**Results for crystals of space group C2/m that contain oxygen: density and density of states near the Fermi level**

The density and density of states near the Fermi level given here for 7 crystals of space group C2/m that contain oxygen were obtained by calculation, with PBE as the method and SIESTA as the code. Because PBE usually gives slightly larger volumes than measured, the densities obtained with it are slightly too low.

```
crystal	density (g/cm³)	DOS within 0.2 eV of the Fermi level (states/eV per atom)
ZnCuO2	6.8	0.6
TiO	4.9	0.4
AlCo2CuO4	5.5	0.4
Sr2HfRuO6	6.9	0.3
Ca2VPtO6	6.2	0.3
Sr2ZrRuO6	5.8	0.3
ZnSnO2	6.6	0.1
```

Sorting the table by density of states near the Fermi level does not bring the density into any recognisable order.